# Table: volume per atom and density of crystals that contain hafnium

For 8 crystals that contain hafnium, we calculated the volume per atom and density with PET-OMat-S+D3(BJ), using UPET 0.3.1. The results are collected in the following table.

| crystal | structure | volume per atom (Å³) | density (g/cm³) |
|---|---|---|---|
| ZrHf2S6 | R-3 | 21.602 | 5.471 |
| Hf2N2O | C2/m | 11.731 | 11.352 |
| Zr2Hf3SeS9 | Cm | 21.951 | 5.474 |
| HfSnSe2S2 | Pm | 23.759 | 6.048 |
| HfO2 | I4_1/amd | 13.975 | 8.337 |
| HfCl4 | C2/c | 27.188 | 3.913 |
| HfSn2Se6 | C2/m | 25.407 | 6.461 |
| Hf2SN2 | P-3m1 | 13.995 | 9.897 |

- Crystals with a larger volume per atom mostly have a lower density.
- An exception: HfSn2Se6 has a volume per atom of 25.407 Å³ and ZrHf2S6 one of 21.602 Å³, so the volume per atom of HfSn2Se6 is larger. Even so, the density of HfSn2Se6 (6.461 g/cm³) is higher than that of ZrHf2S6 (5.471 g/cm³).
- HfSn2Se6 is denser than ZrHf2S6 even though its atoms take up more room. This comes down to atomic mass alone, with a mean of 99 u for HfSn2Se6 against 71 u for ZrHf2S6.